### Band gap, density of states near the Fermi level and volume per atom across crystals that contain arsenic

For 13 crystals that contain arsenic, the table gives the band gap, density of states near the Fermi level and volume per atom as calculated with rSCAN in VASP 6.6.1.

```
crystal	structure	band gap (eV)	DOS within 0.2 eV of the Fermi level (states/eV per atom)	volume per atom (Å³)
AlAsPN	Pmm2	0.0	0.19	15.59
Li2PbAsN	P4/mmm	0.0	0.51	16.00
AlGaAsN	Pmm2	0.0	0.09	16.03
Al4SbAsN2	P-42m	0.0	0.22	16.55
W2As3	C2/m	0.0	0.33	17.36
Mo2As3	C2/m	0.0	0.37	17.41
Ag3As	P6_3/mmc	0.0	0.17	18.85
AlBSbAs	P3m1	0.0	0.18	21.03
BaPd2As2	I4/mmm	0.0	0.44	21.35
BaRu2As2	I4/mmm	0.0	0.34	21.49
BaZn2As2	I4/mmm	0.0	0.02	23.02
YAs	rock salt	0.0	0.08	24.63
Ga2SbAs3	P3m1	0.0	0.26	26.68
```

No consistent trend links the density of states near the Fermi level to the volume per atom among the crystals listed. Of all crystals listed, Ga2SbAs3 shows the largest volume per atom, at 26.68 Å³, while AlAsPN shows the smallest, at 15.59 Å³.